Mean nearest-neighbour distance, formation energy and density for a set of crystals of space group P4/nmm that contain silicon

For 17 crystals of space group P4/nmm that contain silicon, we calculated the mean nearest-neighbour distance, formation energy and density with r2SCAN as implemented in VASP.

| crystal | mean nearest-neighbour distance (Å) | formation energy (eV/atom) | density (g/cm³) |
|---|---|---|---|
| NbSiC | 1.968 | -0.1143 | 6.2 |
| CoSiGe | 2.344 | -0.2012 | 6.5 |
| AlFe2Co4Si | 2.421 | -0.4479 | 7.5 |
| ThCu2Si2 | 2.543 | -0.5543 | 8.3 |
| MoSiAs | 2.562 | -0.2547 | 7.2 |
| WSiAs | 2.566 | -0.0510 | 10.3 |
| WMoSi4 | 2.586 | -0.3854 | 8.1 |
| HfVSi | 2.592 | -0.7839 | 9.0 |
| ZrSiSe | 2.697 | -1.2050 | 5.9 |
| HfTaSi | 2.716 | -0.6911 | 12.1 |
| NaAlSi | 2.742 | -0.1530 | 2.1 |
| Mg4SiGe | 2.744 | -0.2767 | 2.6 |
| ZrTaSi | 2.746 | -0.7568 | 9.1 |
| NaGaSi | 2.750 | -0.0737 | 3.2 |
| NaCdSi | 2.866 | 0.0863 | 4.0 |
| BaMgSi | 3.027 | -0.4759 | 3.7 |
| Th2SiGeTe2 | 3.088 | -1.0782 | 8.4 |

Of all crystals listed, Th2SiGeTe2 has the largest mean nearest-neighbour distance (3.088 Å), while NbSiC has the smallest mean nearest-neighbour distance (1.968 Å). No consistent trend connects the mean nearest-neighbour distance with the density in this table. A similar mean nearest-neighbour distance does not guarantee a similar density. NaAlSi and ZrTaSi have a mean nearest-neighbour distance of 2.742 Å and 2.746 Å but a density of 2.1 g/cm³ and 9.1 g/cm³.